Crystals that contain magnesium: band gap and mean nearest-neighbour distance

For 16 crystals that contain magnesium, the table gives the band gap and mean nearest-neighbour distance as obtained from WC calculations carried out with SIESTA.

```
crystal        structure  band gap (eV)  mean nearest-neighbour distance (Å)
CaYMg4             P-6m2           0.00                                 3.16
Mg2Mn2Te3Se         P3m1           0.00                                 2.85
Mg2PtPb         P6_3/mmc           0.00                                 2.74
MgCuAg              Imma           0.00                                 2.68
Mg3Sb2P4           P-43m           0.00                                 2.65
MgCu2        cubic Laves           0.00                                 2.60
Mg5ZnS6             C2/m           1.88                                 2.58
MgScZr6Si8            C2           0.00                                 2.58
Mg2SeS              P3m1           2.65                                 2.51
Mg5Cd3S8             P-4           2.41                                 2.48
MgZnO2            P4/mmm           1.65                                 2.12
MgSnO3               R-3           2.37                                 2.07
MgO             P6_3/mmc           3.14                                 2.03
Mg3CdO4               Cm           1.74                                 2.01
MgGeN2             I-42d           2.46                                 1.94
MgTiO3               R-3           3.61                                 1.91
```

On the whole, the band gap is smaller where the mean nearest-neighbour distance is larger. The trend does not hold for Mg2SeS and Mg3CdO4. With 2.51 Å, Mg2SeS has the larger mean nearest-neighbour distance (against 2.01 Å for Mg3CdO4), but its band gap is larger: 2.65 eV against 1.74 eV. In mean nearest-neighbour distance, MgCu2 and Mg5ZnS6 hardly differ (2.60 Å against 2.58 Å). In band gap, however, they are well apart, at 0.00 eV and 1.88 eV. The mean nearest-neighbour distance ranges from 1.91 Å for MgTiO3 to 3.16 Å for CaYMg4.